The table below lists the defect formation energy, maximum shift of a host atom and outward shift of the neighbours of 11 point defects in crystals that contain copper, all calculated with PBEsol in VASP.

```
crystal    crystal structure                                                                 defect  defect formation energy (eV)  max. shift of a host atom (Å)  mean outward shift of neighbours (Å)
ZnCuO2                  Pmma                                    Cu-on-Zn antisite, cell of 32 atoms                         0.969                            0.2                                -0.013
CuP2                  P2_1/c                       Cu-on-P antisite (5-fold site), cell of 24 atoms                         1.863                            0.4                                 0.126
Y2CuAuSb4              P-4m2                      Au-on-Sb antisite (site 3 of 3), cell of 32 atoms                         0.700                            0.2                                -0.178
Al7Cu                   C2/m                                           Cu vacancy, cell of 31 atoms                         0.737                            0.1                                -0.001
AlCuTe2                 R-3m                                    Cu-on-Al antisite, cell of 28 atoms                         0.857                            0.1                                -0.053
Al4NiCuW2             P4/mmm                                    Ni-on-Cu antisite, cell of 32 atoms                        -0.416                            0.0                                -0.006
AlCuBrN           I2_12_12_1  Cu vacancy, +1.6% biaxial strain in the (001) plane, cell of 31 atoms                         1.222                            0.1                                 0.066
NiCu7                  Fm-3m                    Ni-on-Cu antisite (next to 12 Cu), cell of 32 atoms                         0.049                            0.0                                -0.011
Al3Cu2                  Immm                                           Cu vacancy, cell of 34 atoms                         0.485                            0.1                                -0.018
Al2CuO4                 Imma                             Al vacancy (4-fold site), cell of 27 atoms                         8.328                            0.3                                 0.199
SrCuP               P6_3/mmc                                     Cu-on-P antisite, cell of 24 atoms                         3.193                            0.1                                 0.139
```

In terms of outward shift of the neighbours, the Au-on-Sb antisite in Y2CuAuSb4 sits at the low end with -0.178 Å and the Al vacancy in Al2CuO4 at the high end with 0.199 Å. There is a rough trend that the outward shift of the neighbours is larger where the defect formation energy is higher. The Cu-on-Al antisite in AlCuTe2 and the Ni-on-Cu antisite in Al4NiCuW2 go the other way. Although the defect formation energy of the Cu-on-Al antisite in AlCuTe2 (0.857 eV) is higher than that of the Ni-on-Cu antisite in Al4NiCuW2 (-0.416 eV), the outward shift of the neighbours of the Cu-on-Al antisite in AlCuTe2 (-0.053 Å) is smaller than that of the Ni-on-Cu antisite in Al4NiCuW2 (-0.006 Å). For the defect energies, atoms are exchanged with the pure elements, and the defects carry no charge.